## Calculated mean nearest-neighbour distance and formation energy of crystals of space group Imm2

For 11 crystals of space group Imm2, the table gives the mean nearest-neighbour distance and formation energy as we calculate them with MACE-MPA-0, using MACE 0.3.16.

| crystal | mean nearest-neighbour distance (Å) | formation energy (eV/atom) |
|---|---|---|
| In5Sb2As3 | 2.72 | -0.181 |
| VW3Si4Ge4 | 2.60 | -0.188 |
| Ga2InP3 | 2.42 | -0.348 |
| ZnCdHgTe3 | 2.79 | -0.382 |
| CdPb2TeSe2 | 2.96 | -0.470 |
| ZnCd2SeS2 | 2.45 | -0.683 |
| EuAlGa2Pt | 2.65 | -0.766 |
| Na2Bi2SeO3 | 2.37 | -1.235 |
| Mg2Cu3O5 | 1.96 | -1.404 |
| SiGe2SnO8 | 1.87 | -1.981 |
| Ca3MgCdO5 | 2.31 | -2.610 |

The formation energy ranges from -2.610 eV/atom for Ca3MgCdO5 to -0.181 eV/atom for In5Sb2As3. In most cases, a larger mean nearest-neighbour distance goes with a higher formation energy.

CdPb2TeSe2 and VW3Si4Ge4 go against this tendency: CdPb2TeSe2 has the larger mean nearest-neighbour distance (2.96 Å against 2.60 Å), yet its formation energy is lower, -0.470 eV/atom against -0.188 eV/atom. The mean formation energy comes to -1.808 eV/atom for the 4 crystals that contain oxygen and to -0.431 eV/atom for the others.